**Table of density of states near the Fermi level and density for crystals of space group I4/mmm**

This table reports the density of states near the Fermi level and density of 8 crystals of space group I4/mmm, calculated with PBE using GPAW.

| crystal | DOS within 0.2 eV of the Fermi level (states/eV per atom) | density (g/cm³) |
|---|---|---|
| Y2Al5In | 0.368 | 4.39 |
| Cs2AuF4 | 0.407 | 5.47 |
| Al3In | 0.418 | 4.22 |
| Ga2AgS4 | 0.602 | 3.96 |
| Ba2Bi | 0.616 | 5.79 |
| ZrPb3 | 0.641 | 10.84 |
| BaNi2As2 | 0.779 | 6.57 |
| Co | 1.307 | 8.79 |

Among these crystals, ZrPb3 has the highest density, 10.84 g/cm³, and Ga2AgS4 the lowest density, 3.96 g/cm³. There is a general tendency for the density of states near the Fermi level to be higher where the density is higher. Compared with Ga2AgS4, Y2Al5In has a higher density (4.39 g/cm³ vs. 3.96 g/cm³) and still a lower density of states near the Fermi level (0.368 states/eV per atom vs. 0.602 states/eV per atom), contrary to the trend.